**Comparing point defects in crystals that contain cobalt by maximum atomic spin moment and density of states near the Fermi level**

Here are 14 point defects in crystals that contain cobalt, each with its maximum atomic spin moment and density of states near the Fermi level as calculated using WC in SIESTA. The structures used here come from an earlier relaxation with PBEsol, a different method from the one used for the values.

| crystal | crystal structure | defect | max. spin moment of an atom (μB) | DOS within 0.4 eV of the Fermi level (states/eV per atom) |
|---|---|---|---|---|
| Co4Cu3 | P3m1 | 12.5% Ni | 1.6 | 0.77 |
| CoWSi4 | P4/mmm | Co interstitial, cell of 25 atoms | 0.0 | 0.36 |
| CoNiCu | P3m1 | 11.1% Li | 1.6 | 1.04 |
| Ti5In2CoN2 | I4/mmm | 20% Zr | 0.8 | 0.91 |
| FeCoNiPd | Pmmm | 25% Cu | 3.0 | 0.75 |
| CsCoCl3 | P6_3/mmc | Ag-doped, cell of 30 atoms | 2.5 | 0.65 |
| CoNiPt | P3m1 | 25% Pd | 1.8 | 1.12 |
| CoCu5 | R-3m | Cu-on-Co antisite, cell of 24 atoms | 1.5 | 0.67 |
| Fe2Co3Cu3 | P-4m2 | 16.7% Ni | 2.7 | 0.79 |
| Sr2Co2O5 | P4/mmm | 10% N | 2.0 | 0.57 |
| Fe4CoNiPt2 | Amm2 | 25% Ga | 2.5 | 0.96 |
| Co5Cu | P-62m | 25% Ni | 1.6 | 0.88 |
| CoPtO2 | R-3m | Fe-doped, cell of 28 atoms | 0.8 | 0.36 |
| Co5Pd | Cm | Co vacancy (site 4 of 5), cell of 35 atoms | 1.8 | 0.97 |

A mean density of states near the Fermi level of 0.97 states/eV per atom for the 4 crystals that contain nickel compares with 0.69 states/eV per atom for all the others. In this table, the density of states near the Fermi level does not rise or fall in any consistent way with the maximum atomic spin moment.